We calculated the density of states near the Fermi level and maximum shift of a host atom of 8 point defects in crystals that contain palladium with r2SCAN. The calculations used VASP 6.6.1. The table gives the results.

```
crystal	crystal structure	defect	DOS within 0.4 eV of the Fermi level (states/eV per atom)	max. shift of a host atom (Å)
Ni3PdRu4Si4	Pm	Si vacancy (next to 6 Ni, 1 Pd and 2 Ru), cell of 23 atoms	0.8	0.181
PdSe2	Pa-3	Se vacancy, cell of 23 atoms	0.6	0.143
CdPd5As	P4/mmm	Pd-on-As antisite, cell of 28 atoms	0.6	0.090
MgPd5P	P4/mmm	Mg-on-P antisite, cell of 28 atoms	0.4	0.089
FePdSi4	R-3m	Si vacancy (7-fold site), cell of 23 atoms	0.4	0.143
TlPd5As	P4/mmm	Tl-on-Pd antisite (12-fold site), cell of 28 atoms	0.3	0.139
BaPd2	cubic Laves	Pd vacancy, cell of 23 atoms	0.2	0.057
CoNiPdSi6	P3m1	Pd-on-Co antisite, cell of 36 atoms	0.2	0.182
```

The maximum shift of a host atom does not follow the density of states near the Fermi level in any clear way here.